**Calculated elastic constant C12, mean nearest-neighbour distance and elastic constant C11 of crystals of three elements**

Listed below are 12 crystals of three elements with their elastic constant C12, mean nearest-neighbour distance and elastic constant C11. These are calculated values, obtained with SevenNet-l3i5 in SevenNet 0.13.0.

| crystal | structure | C12 (GPa) | mean nearest-neighbour distance (Å) | C11 (GPa) |
|---|---|---|---|---|
| Ti2TaW | F-43m | 166 | 2.806 | 226.58 |
| Cu2AuSn | F-43m | 113 | 2.779 | 83.38 |
| Al3NiRh | P3m1 | 118 | 2.501 | 214.39 |
| Al3Cu3Rh2 | P-6m2 | 138 | 2.484 | 195.30 |
| Ti3CoSi8 | Pm-3m | 97 | 2.381 | 66.00 |
| AlIn3N4 | Pm-3m | 133 | 2.298 | 295.05 |
| Ta2Nb3N5 | P-6m2 | 249 | 2.240 | 556.11 |
| NbTeF2 | P4/mmm | 20 | 2.238 | 215.23 |
| Hf4TiN5 | R-3m | 176 | 2.237 | 402.26 |
| Hf2VC3 | P-3m1 | 145 | 2.228 | 475.58 |
| ZrCrN2 | P4/mmm | 191 | 2.201 | 343.50 |
| Sc2CdO4 | I-4 | 62 | 2.033 | 75.35 |

- The elastic constant C11 is highest for Ta2Nb3N5 and lowest for Ti3CoSi8, at 556.11 GPa and 66.00 GPa.
- There is a general tendency for the elastic constant C11 to be higher where the elastic constant C12 is higher.
- An exception can be seen in Cu2AuSn, whose elastic constant C12 (113 GPa) is higher than that of NbTeF2 (20 GPa), while its elastic constant C11 (83.38 GPa) is lower than that of NbTeF2 (215.23 GPa).
- Of the crystals in the table, 4 contain nitrogen. Their mean elastic constant C11 is 399.23 GPa, while that of the others is 193.98 GPa.